### Arsenic vacancies: outward shift of the neighbours and defect formation energy

We calculated the outward shift of the neighbours and defect formation energy of 12 arsenic vacancies. The method was MACE-MPA-0, and the program was MACE.

```
crystal     crystal structure                                       defect  mean outward shift of neighbours (Å)  defect formation energy (eV)
Ga5InAs6                 Pmm2   As vacancy (site 3 of 4), cell of 23 atoms                                -0.395                          2.23
Al3InAs4                 Amm2  As vacancy (next to 4 Al), cell of 31 atoms                                -0.389                          3.73
Al2AsP                   P3m1                 As vacancy, cell of 35 atoms                                -0.077                          3.22
GaInSbAs                 P3m1  As vacancy (next to 4 In), cell of 35 atoms                                -0.509                          1.72
GaInAs2                  P3m1   As vacancy (site 6 of 6), cell of 35 atoms                                -0.345                          2.55
Al4Sb2AsP                 R3m                 As vacancy, cell of 31 atoms                                -0.479                          3.04
WAs2                     C2/m   As vacancy (6-fold site), cell of 35 atoms                                -0.008                          1.64
Al5SbAs4                I-4m2   As vacancy (site 2 of 2), cell of 29 atoms                                -0.370                          3.54
Ga2In3As4P                R3m   As vacancy (site 2 of 4), cell of 29 atoms                                -0.237                          2.62
AlIn2As3                I-4m2  As vacancy (next to 4 In), cell of 29 atoms                                -0.505                          1.83
Al4GaAs5                  R3m   As vacancy (site 2 of 5), cell of 29 atoms                                -0.368                          3.21
Al2SbAs                  P3m1   As vacancy (site 3 of 3), cell of 47 atoms                                -0.462                          3.15
```

We see no clear link between the defect formation energy and the outward shift of the neighbours in these data. Compare the As vacancy in Al2AsP with the As vacancy in Al4GaAs5. Their defect formation energy is close, 3.22 eV and 3.21 eV. But the outward shift of the neighbours is -0.077 Å for the As vacancy in Al2AsP and -0.368 Å for the As vacancy in Al4GaAs5. We treat the defects as neutral. Atoms are exchanged with the pure elements in the energies given.